**Computed density of states near the Fermi level and net spin moment per atom of selected crystals that contain iron**

GPAW calculations at the LDA level gave the density of states near the Fermi level and net spin moment per atom of 8 crystals that contain iron shown in the table. All structures used here had previously been relaxed with PBEsol.

| crystal | DOS within 0.2 eV of the Fermi level (states/eV per atom) | net moment per atom (μB) |
|---|---|---|
| FeNiB (Ima2) | 0.828 | 0.625 |
| CeFeRu (Imma) | 1.380 | 0.496 |
| Sr2FeMoSe6 (Fm-3m) | 0.942 | 0.397 |
| Fe2SeO (R-3m) | 0.894 | 1.500 |
| FeCoPd (I4mm) | 0.982 | 1.556 |
| Sr2CrFeSe6 (Fm-3m) | 0.948 | 0.580 |
| MnCdFePb (P4mm) | 0.958 | 1.448 |
| Fe5Co4Pd (P4/m) | 1.036 | 2.046 |

The net spin moment per atom ranges from 0.397 μB for Sr2FeMoSe6 to 2.046 μB for Fe5Co4Pd. Comparing the net spin moment per atom with the density of states near the Fermi level for these crystals gives no clear relation. Whether all of these crystals can actually be made is not shown by such calculations. Several exist only on paper.